This section turns to 9 crystals that contain phosphorus, whose mean nearest-neighbour distance, density of states near the Fermi level and density were computed with PBE as implemented in the unnamed plane-wave code and are listed in the table that follows.

```
crystal           mean nearest-neighbour distance (Å)  DOS within 0.2 eV of the Fermi level (states/eV per atom)  density (g/cm³)
AlBP2 (C2/m)                                    2.022                                                        0.1              2.6
GaInBiP (R3m)                                   2.538                                                        0.1              5.9
Ga2In2Sb3P (R3m)                                2.629                                                        0.1              5.2
In4BiSbP2 (Cm)                                  2.671                                                        0.1              5.5
In2BSb2P (P3m1)                                 2.458                                                        0.1              5.3
SnP3 (R-3m)                                     2.354                                                        0.2              4.1
NiPb3P4 (I-42m)                                 2.387                                                        0.3              6.4
BaSrPd4P4 (C2/m)                                2.564                                                        0.4              6.9
YPt2SnP (P4/nmm)                                2.664                                                        0.4             10.5
```

Within this set, YPt2SnP has the highest density, at 10.5 g/cm³, whereas AlBP2 has the lowest density, at 2.6 g/cm³. Looking across the table, the density of states near the Fermi level is mostly higher where the density is higher, even if this does not hold for every pair of crystals. An exception can be seen in GaInBiP compared with SnP3, since GaInBiP has a higher density (5.9 g/cm³ as opposed to 4.1 g/cm³) but a lower density of states near the Fermi level (0.1 states/eV per atom as opposed to 0.2 states/eV per atom).